In this example we look at 16 films with (010) faces that contain arsenic. For each of them the table gives the ionisation energy, electron affinity and band gap, all calculated with r2SCAN using VASP. The structures used here were not relaxed with the same method but had been relaxed beforehand with PBEsol.

| crystal | crystal structure | film | ionisation energy (eV) | electron affinity (eV) | band gap (eV) |
|---|---|---|---|---|---|
| B2AsN(010) | C2/m | 5.3 Å | 5.359 | 5.087 | 0.271 |
| Ga2AsP(010) | Cm | 5.9 Å | 5.698 | 4.521 | 1.177 |
| AlIn2Sb2As(010) | Imm2 | 6.6 Å | 4.950 | 4.518 | 0.432 |
| In2SbAs(010) | Cm | 6.7 Å | 4.918 | 4.467 | 0.452 |
| Al2GaAsP2(010) | Imm2 | 11.7 Å | 5.556 | 4.241 | 1.315 |
| Ga3AsP2(010) | Imm2 | 17.5 Å | 5.332 | 4.196 | 1.137 |
| AlGa3As2P2(010) | Cm | 7.9 Å | 5.509 | 4.107 | 1.401 |
| GaIn2As3(010) | Cc | 12.6 Å | 5.139 | 4.099 | 1.040 |
| Al2GaIn3As3P3(010) | Cm | 18.4 Å | 5.441 | 4.075 | 1.367 |
| As2Te2S(010) | Cm | 3.9 Å | 5.542 | 4.054 | 1.488 |
| In3SbAsP(010) | Imm2 | 10.9 Å | 4.865 | 4.035 | 0.830 |
| AlGaInAs3(010) | Imm2 | 8.2 Å | 5.270 | 4.002 | 1.268 |
| Al2AsP(010) | Pmc2_1 | 20.4 Å | 5.629 | 3.928 | 1.701 |
| Cd2BiAs(010) | – | 8 Å, Bi at the surface | 4.221 | 3.714 | 0.507 |
| Al3SbAsP(010) | Cm | 4.1 Å | 5.798 | 3.700 | 2.098 |
| Ga2In3AsP4(010) | Imm2 | 4.1 Å | 5.201 | 3.646 | 1.555 |

There is a clear trend between the band gap and the ionisation energy. On the whole, the crystals with a larger band gap also show a higher ionisation energy. An exception can be found in Ga2In3AsP4(010) and Ga2AsP(010). With 1.555 eV, Ga2In3AsP4(010) has a larger band gap than Ga2AsP(010) with 1.177 eV, yet its ionisation energy (5.201 eV) is lower than the ionisation energy of Ga2AsP(010) (5.698 eV). Likewise, GaIn2As3(010) and B2AsN(010) do not follow the pattern. With 1.040 eV, GaIn2As3(010) has the larger band gap, compared with 0.271 eV for B2AsN(010), and yet the ionisation energy of GaIn2As3(010), which is 5.139 eV, is lower than that of B2AsN(010), which is 5.359 eV. The mean ionisation energy is 5.448 eV for the 9 crystals that contain phosphorus and 5.057 eV for the crystals that remain.